Table contents: density, lattice parameter c and minimum direct gap of 9 crystals of space group P-4m2, from rSCAN calculations performed with GPAW.

| crystal | density (g/cm³) | c (Å) | minimum direct gap (eV) |
|---|---|---|---|
| GaAlN2 | 4.7 | 4.44 | 3.4 |
| B2SbP | 5.0 | 4.93 | 0.8 |
| Be2SeS | 3.4 | 5.01 | 3.2 |
| GaBP2 | 3.7 | 5.18 | 1.0 |
| Ga2AsP | 4.7 | 5.58 | 1.5 |
| GaAlAs2 | 4.5 | 5.67 | 1.5 |
| CdHgS2 | 6.1 | 5.89 | 0.7 |
| Cd2TeSe | 5.6 | 6.31 | 0.9 |
| HgCdTe2 | 6.7 | 6.55 | 0.3 |

HgCdTe2 has the largest lattice parameter c in the table (6.55 Å), and GaAlN2 has the smallest lattice parameter c (4.44 Å). Crystals with a larger lattice parameter c tend to have a smaller minimum direct gap. For GaAlAs2 and B2SbP the trend does not hold: GaAlAs2 has the larger lattice parameter c (5.67 Å, 4.93 Å for B2SbP), and its minimum direct gap of 1.5 eV is larger than the 0.8 eV of B2SbP. Despite similar lattice parameter c (4.93 Å for B2SbP, 5.01 Å for Be2SeS), the minimum direct gap differs markedly: 0.8 eV against 3.2 eV. Mean lattice parameter c: 6.25 Å for the 3 crystals that contain cadmium, 5.13 Å for the rest.